This table covers 20 crystals of space group R3m. Its columns give the density, formation energy and mean nearest-neighbour distance. The numbers come from PET-MAD-S 1.6+D3(BJ) calculations run in UPET. One column is different from the others. The mean atomic mass comes from the formula, not from the calculations.

| crystal | density (g/cm³) | formation energy (eV/atom) | mean atomic mass (u) | mean nearest-neighbour distance (Å) |
|---|---|---|---|---|
| Al8As5P3 | 3.3 | -0.6351 | 42.7 | 2.3999 |
| Al2SbP | 3.5 | -0.3746 | 51.7 | 2.4459 |
| MgCdSeS | 4.1 | -1.1814 | 61.9 | 2.4906 |
| ScInPN | 4.4 | -0.8586 | 51.2 | 2.2608 |
| ZnIn2S4 | 4.4 | -0.8461 | 60.5 | 2.4340 |
| Zn7Se3S4 | 4.7 | -0.9594 | 58.8 | 2.3524 |
| Ga2AsP | 4.8 | -0.4711 | 61.3 | 2.3736 |
| Ga8As5P3 | 5.0 | -0.4617 | 64.1 | 2.3897 |
| InAlSb2 | 5.1 | -0.1999 | 96.3 | 2.6942 |
| Ga7Sb4P3 | 5.1 | -0.2656 | 76.3 | 2.4614 |
| In8As5P3 | 5.3 | -0.3604 | 86.6 | 2.5826 |
| CaZnIN | 5.4 | -0.8319 | 61.6 | 2.4990 |
| Zn4HgSe2S3 | 5.5 | -0.8047 | 71.6 | 2.3660 |
| ScAl2InN4 | 5.6 | -1.2419 | 33.7 | 2.1257 |
| InSbTe2S | 6.0 | -0.3595 | 104.8 | 2.8908 |
| Sb2TeSe2 | 6.1 | -0.2485 | 105.8 | 2.9013 |
| SbAsTe2Se | 6.1 | -0.1273 | 106.2 | 2.8800 |
| BiPTe2Se | 6.8 | -0.0717 | 114.8 | 2.8567 |
| ScBi2SbTe6 | 6.8 | -0.5348 | 135.0 | 3.0076 |
| HgCdTe2 | 6.8 | -0.3670 | 142.1 | 2.8195 |

Follow the density along Al8As5P3 3.3 g/cm³, Ga8As5P3 5.0 g/cm³, In8As5P3 5.3 g/cm³. It increases each time the changing element moves one row down its group. Now compare the mean atomic mass with the density. Crystals with a higher mean atomic mass mostly have a higher density as well. This is a tendency, not a strict rule.

Be careful with this trend. For MgCdSeS, the mean atomic mass is 61.9 u and the density is 4.1 g/cm³. For ScAl2InN4, the mean atomic mass is 33.7 u and the density is 5.6 g/cm³. Here the higher mean atomic mass comes with a density that is lower. Compare MgCdSeS with ScAl2InN4. The crystal MgCdSeS has heavier atoms. Yet MgCdSeS is less dense. This is because its atoms take up more room, at 25.30 Å³ compared with 9.97 Å³. Since density is mean atomic mass divided by volume per atom, this fully explains the result. Take the 6 crystals that contain tellurium. Their density averages 6.4 g/cm³. The other crystals average 4.7 g/cm³.